# Computed lattice parameter c, lattice parameter b and band gap of crystals of space group Ccc2

This entry collects the lattice parameter c, lattice parameter b and band gap of 6 crystals of space group Ccc2. All values come from PBEsol calculations run in VASP.

| crystal | c (Å) | b (Å) | band gap (eV) |
|---|---|---|---|
| Li2Sn2O5 | 5.2331 | 16.63 | 1.9 |
| Li2Ge2O5 | 4.9666 | 15.33 | 3.4 |
| CuSn2Pb2 | 6.4236 | 11.98 | 0.0 |
| Li2Si2O5 | 4.7927 | 14.69 | 5.2 |
| AgSn2Pb2 | 6.7472 | 11.74 | 0.0 |
| AuSn2Pb2 | 6.7149 | 11.87 | 0.0 |

On the whole, the lattice parameter c runs against the band gap. Where the band gap is larger, the lattice parameter c is usually smaller. Averaged over the 3 crystals that contain lead, the band gap is 0.0 eV, against 3.5 eV for the rest.